This table holds 12 crystals that contain magnesium. For each one it gives the longitudinal speed of sound, transverse speed of sound and maximum zone-centre phonon frequency without LO shift, as calculated with MACE-MPA-0 in MACE 0.3.16.

```
crystal	longitudinal speed of sound (km/s)	transverse speed of sound (km/s)	max. phonon at Γ, no LO shift (cm⁻¹)
Mg4Ta2Se9 (P-3c1)	3.60	1.678	236.4
MgCd4O5 (R3m)	4.56	1.902	535.2
Mg2Zn2CdSe5 (Imm2)	4.11	2.093	300.3
Mg3HgSe2S2 (P3m1)	4.29	2.108	352.2
Mg3B2Se6 (Pnnm)	4.36	2.331	678.3
KMg9Co2 (P6/mmm)	4.32	2.370	283.7
MgZn5Se3S3 (Pm)	4.71	2.488	335.8
Mg2AlAgS4 (I-42m)	5.36	2.524	407.5
MgMoPb2O6 (Fm-3m)	5.09	2.678	777.7
MgTa2O6 (C2/m)	4.99	2.681	847.4
MgPbO3 (R3c)	5.29	2.943	602.6
Mg3Zn2CdO6 (Cm)	6.69	3.587	572.6
```

As a rule, the longitudinal speed of sound is higher where the transverse speed of sound is higher. The rule does not always hold. Among the departures from this tendency is Mg3HgSe2S2. Its transverse speed of sound of 2.108 km/s exceeds the 1.902 km/s of MgCd4O5, whereas its longitudinal speed of sound (4.29 km/s) is lower than the 4.56 km/s found for MgCd4O5. Mg3Zn2CdO6 has the highest transverse speed of sound in the table, 3.587 km/s. Mg4Ta2Se9 has the lowest, 1.678 km/s.